The following table gives mean nearest-neighbour distance and density for 12 crystals that contain gallium, as calculated by VASP 6.6.1 at the PBE level.

```
crystal,mean nearest-neighbour distance (Å),density (g/cm³)
GaBiO3 (R3c),2.031,8.568
AlGa2In3Sb6 (P1),2.733,5.185
Al2GaInAs2P2 (P3m1),2.431,3.965
Y4AlGaSb6 (Pm),2.869,5.386
AlGaSbAs (Pmm2),2.558,4.547
GaIn4Sb5 (I-4m2),2.827,5.369
GaIn2BBi4 (P3m1),2.715,7.109
GaHgSe2 (I-42m),2.625,6.877
AlGaFe2F10 (C2/m),1.868,3.708
ScGa2Mo (Pmm2),2.798,6.688
Zn3AlGa2In3O12 (Cm),1.987,5.930
GaIn2Sb3 (P3m1),2.784,5.348
```

- Of all entries, GaBiO3 has the highest density, at 8.568 g/cm³, and AlGaFe2F10 the lowest, at 3.708 g/cm³.
- No clear dependence of mean nearest-neighbour distance on density is apparent in these data.
- Crystals that contain aluminium (6 entries) have a mean density of 4.787 g/cm³, the others one of 6.660 g/cm³.